We consider 11 crystals of space group P3m1. Their elastic constant C44 and transverse speed of sound, given in the table, are results of MACE-MPA-0 calculations carried out in MACE.

| crystal | C44 (GPa) | transverse speed of sound (km/s) |
|---|---|---|
| MgCuSeS | 7.2 | 1.695 |
| MgSiAs2 | 12.7 | 1.910 |
| AgAuPd2Sn | 18.8 | 1.448 |
| ScGaN2 | 35.0 | 3.075 |
| YGaN2 | 41.5 | 2.643 |
| AlB2AsP2 | 43.8 | 3.835 |
| LaNdO3 | 61.4 | 2.345 |
| Co3PdPt2 | 66.3 | 2.487 |
| TiNb4CN4 | 68.2 | 3.999 |
| TiRuMo2N4 | 117.2 | 4.198 |
| HfTa3Al2C2 | 117.5 | 3.142 |

On the whole, crystals with a higher transverse speed of sound also have a higher elastic constant C44. Consider, as a counterexample, ScGaN2 and LaNdO3. The transverse speed of sound is 3.075 km/s for ScGaN2 and 2.345 km/s for LaNdO3, whereas the elastic constant C44 is 35.0 GPa and 61.4 GPa, so the elastic constant C44 of ScGaN2 is lower despite its higher transverse speed of sound. The highest elastic constant C44 in the table belongs to HfTa3Al2C2 (117.5 GPa), the lowest to MgCuSeS (7.2 GPa).